The values in the following table are the effective electron mass, band gap and formation energy of 12 crystals that contain selenium. I obtained them from r2SCAN+rVV10 calculations carried out in VASP.

```
crystal      structure  electron mass (mₑ)  band gap (eV)  formation energy (eV/atom)
B2Se3           P3_121                 1.4           1.93                       -0.03
MoTeSe              Cm                 0.8           0.79                       -0.51
MoTeSe           P-6m2                 0.6           0.55                       -0.49
Mo4Te4Se3S          Cm                 0.6           0.65                       -0.54
HfSe2        CdI2 type                 0.5           0.81                       -1.56
NaTlSe2           R-3m                 0.3           0.37                       -0.66
Ge2SeS            Amm2                 0.3           0.54                       -0.20
Ge4Se3S             Cc                 0.3           1.09                       -0.24
Ge4Se3S            P-1                 0.3           1.08                       -0.24
Ge5Sn3Se8           P1                 0.2           0.96                       -0.31
Pb8Te3Se4S          Pm                 0.2           0.56                       -0.59
MgZn8CdSe10         Pm                 0.1           1.77                       -0.86
```

Of the crystals listed, B2Se3 has the largest band gap, 1.93 eV, and NaTlSe2 the smallest, 0.37 eV. The formation energy does not follow the band gap in any clear way here. Taking only the 4 crystals that contain tellurium, I get a mean band gap of 0.64 eV. For the rest the mean is 1.07 eV.